The table below collects the maximum shift of a host atom and outward shift of the neighbours of 18 tin vacancies in crystals that contain tin, all of which were calculated with GFN1-xTB in tblite.

```
crystal    crystal structure                                                defect  max. shift of a host atom (Å)  mean outward shift of neighbours (Å)
Si4SnC5                I-4m2                          Sn vacancy, cell of 49 atoms                          0.085                                 -0.05
Si3Ge5Sn2              I-4m2                          Sn vacancy, cell of 29 atoms                          0.304                                 -0.28
Ge5Sn                   P3m1                          Sn vacancy, cell of 23 atoms                          0.334                                 -0.25
Ge4SnC3                 P3m1                          Sn vacancy, cell of 31 atoms                          0.335                                 -0.06
Ge2Sn                  P-3m1                          Sn vacancy, cell of 23 atoms                          0.337                                 -0.22
Ge5Sn3                  P3m1            Sn vacancy (site 2 of 3), cell of 31 atoms                          0.346                                 -0.32
SiGe2Sn                P-4m2                          Sn vacancy, cell of 31 atoms                          0.358                                 -0.30
Si2Ge5Sn                P3m1                          Sn vacancy, cell of 31 atoms                          0.380                                 -0.34
Ge3Sn                    R3m                          Sn vacancy, cell of 27 atoms                          0.399                                 -0.33
SiGe3Sn2                P3m1            Sn vacancy (site 2 of 2), cell of 23 atoms                          0.473                                 -0.33
Si2Ge7Sn                 R3m                          Sn vacancy, cell of 39 atoms                          0.530                                 -0.41
GeSn                    Pmma                          Sn vacancy, cell of 31 atoms                          0.644                                 -0.40
Si5GeSn2                Cmm2                          Sn vacancy, cell of 31 atoms                          0.661                                 -0.47
SiGeSn2                 P3m1  Sn vacancy (next to 1 Ge and 3 Sn), cell of 31 atoms                          0.769                                 -0.72
SiSn3                  P-4m2           Sn vacancy (next to 4 Sn), cell of 31 atoms                          0.836                                 -0.84
SiSn9                    R3m            Sn vacancy (site 5 of 9), cell of 29 atoms                          0.901                                 -0.84
Si2Sn3                    Cm            Sn vacancy (site 3 of 6), cell of 29 atoms                          1.869                                 -0.65
Si2Sn                   P3m1            Sn vacancy (site 2 of 2), cell of 23 atoms                          2.994                                 -0.84
```

The outward shift of the neighbours and the maximum shift of a host atom tend to run in opposite directions here: a larger outward shift of the neighbours usually goes together with a smaller maximum shift of a host atom. An exception can be seen in the Sn vacancy in Ge4SnC3 compared with the Sn vacancy in Si3Ge5Sn2, since the Sn vacancy in Ge4SnC3 has a larger outward shift of the neighbours (-0.06 Å as opposed to -0.28 Å) but a larger maximum shift of a host atom (0.335 Å as opposed to 0.304 Å). The 13 crystals that contain germanium have a mean maximum shift of a host atom of 0.452 Å, while the remaining ones have a mean of 1.337 Å. Within this set, the Sn vacancy in Si2Sn has the largest maximum shift of a host atom, at 2.994 Å, whereas the Sn vacancy in Si4SnC5 has the smallest maximum shift of a host atom, at 0.085 Å.